### Minimum direct gaps across a set of crystals that contain cadmium

Using revPBE in FLEUR, minimum direct gaps were calculated for 13 crystals that contain cadmium, and the table gives the results. All structures come from an earlier relaxation with PBE, a different method. The column of mean atomic mass follows from the formula alone.

```
crystal	structure	mean atomic mass (u)	minimum direct gap (eV)
CaCdF4	P4/mmm	38	4.448
MgCdSn2O6	R3	47	1.795
CdF2	fluorite	50	3.636
Al2CdSe4	spinel	69	1.395
CdS	zinc blende	72	1.172
Mg2Cd2Te3Se	Amm2	92	1.250
Cd2HgSeS2	P3m1	95	0.262
CdPbS2	P3m1	96	2.000
Al2CdTe4	spinel	97	0.822
Cd2TeSe	P-4m2	108	0.546
CdTe	zinc blende	120	0.694
Cd2HgTe3	Imm2	135	0.165
CdHg2Te3	C2	149	0.916
```

The mean atomic mass and the minimum direct gap tend to move in opposite directions: a crystal whose mean atomic mass is higher usually has a smaller minimum direct gap. CdHg2Te3 runs against this: its mean atomic mass is higher than that of Cd2HgSeS2 (149 u against 95 u), yet its minimum direct gap, 0.916 eV, is larger than the 0.262 eV of Cd2HgSeS2.